Crystals of space group R3m that contain sulfur: lattice parameter a and formation energy

Here we collect the lattice parameter a and formation energy of 9 crystals of space group R3m that contain sulfur. The values come from calculations with vdW-DF-C09, run in SIESTA 5.4.2. Unlike the other columns, the mean atomic mass is not computed. It is fixed by the formula.

| crystal | a (Å) | formation energy (eV/atom) | mean atomic mass (u) |
|---|---|---|---|
| LiSbSO | 3.609 | -1.1913 | 44 |
| MgSnS3 | 3.828 | -0.8681 | 48 |
| Zn5SeS4 | 3.855 | -0.8370 | 53 |
| MnSnS3 | 3.539 | -0.6454 | 54 |
| CdPbSeS | 4.101 | -0.6084 | 108 |
| GeS | 3.811 | -0.5471 | 52 |
| InSb3S6 | 3.905 | -0.5217 | 67 |
| FeSnS3 | 3.516 | -0.5209 | 54 |
| NiSnS3 | 3.568 | -0.5082 | 55 |

The formation energy ranges from -1.1913 eV/atom for LiSbSO to -0.5082 eV/atom for NiSnS3. The mean atomic mass and the formation energy tend to rise together. A higher mean atomic mass usually goes with a higher formation energy. CdPbSeS and FeSnS3 break the pattern. The mean atomic mass is 108 u for CdPbSeS and 54 u for FeSnS3. The formation energy is -0.6084 eV/atom for CdPbSeS and -0.5209 eV/atom for FeSnS3, so that of CdPbSeS is lower. The mean atomic mass of Zn5SeS4 (53 u) is close to that of FeSnS3 (54 u). The formation energy is not. It is -0.8370 eV/atom for Zn5SeS4 and -0.5209 eV/atom for FeSnS3.